Crystals of space group C2/m that contain oxygen: effective electron mass and Debye temperature

For 7 crystals of space group C2/m that contain oxygen, effective electron mass and Debye temperature were calculated with r2SCAN using VASP 6.6.1. The results are tabulated below. Unlike the other columns, the mean atomic mass comes from the formula alone.

```
crystal   electron mass (mₑ)  mean atomic mass (u)  elastic Debye temperature (K)
Ca6Si2SO                 0.3                  34.5                          372.0
Y2Si2O7                  0.5                  31.5                          559.7
Sr6Si2SO                 0.3                  63.0                          250.9
MgVO2                    1.2                  26.8                          801.3
V2Cd2O7                  1.5                  39.9                          352.4
Nb2O5                    0.7                  38.0                          336.5
TiO2                     2.1                  26.6                          627.4
```

The highest Debye temperature is found for MgVO2 and the lowest Debye temperature for Sr6Si2SO, at 801.3 K and 250.9 K. The Debye temperature and the mean atomic mass largely run against each other: a higher Debye temperature usually comes with a lower mean atomic mass. Against this tendency, MgVO2 has a higher Debye temperature than TiO2 (801.3 K against 627.4 K) and still a higher mean atomic mass (26.8 u against 26.6 u).